## Results for films that contain magnesium: electron affinity, band gap and ionisation energy

Using GPAW 26.7.0, the electron affinity, band gap and ionisation energy of 11 films that contain magnesium were calculated with WC. The results are tabulated below. The geometries used here were obtained from an earlier relaxation with PBEsol.

| crystal | crystal structure | film | electron affinity (eV) | band gap (eV) | ionisation energy (eV) |
|---|---|---|---|---|---|
| Mg2PbSe3(001) | – | 9 Å, Mg at the surface | 4.688 | 0.3 | 5.0 |
| Mg3Te2S(11-20) | P-3m1 | 8.0 Å | 3.878 | 1.1 | 5.0 |
| MgCd2HgSe4(010) | Cm | 10.7 Å | 4.449 | 1.3 | 5.7 |
| MgZnO2(001) | – | 11 Å, Zn at the surface | 3.101 | 1.4 | 4.5 |
| Mg2ZnHg2Te5(010) | Cm | 9.0 Å | 3.876 | 1.5 | 5.3 |
| MgCdSe2(11-20) | R3m | 8.5 Å | 4.064 | 2.0 | 6.0 |
| MgCdSeS(11-20) | P3m1 | 16.7 Å | 4.229 | 2.0 | 6.2 |
| MgZnTe2(11-20) | P3m1 | 6.6 Å | 3.341 | 2.3 | 5.6 |
| MgZnSe2(11-20) | R3m | 6.1 Å | 3.536 | 2.3 | 5.9 |
| Mg3HgTe2S2(11-20) | P3m1 | 4.3 Å | 3.171 | 2.8 | 5.9 |
| MgS(001) | rock salt | 15.5 Å | 2.651 | 2.8 | 5.5 |

Crystals with a larger band gap mostly have a smaller electron affinity. Not all crystals follow this pattern. For MgZnSe2(11-20), the band gap is 2.3 eV and thus larger than the 1.4 eV of MgZnO2(001), while the electron affinity of MgZnSe2(11-20) (3.536 eV) is larger than that of MgZnO2(001) (3.101 eV).

Of the listed crystals, Mg2PbSe3(001) has the largest electron affinity, at 4.688 eV, and MgS(001) the smallest, at 2.651 eV. The 5 crystals that contain selenium have a mean electron affinity of 4.193 eV, against 3.336 eV for the remaining crystals.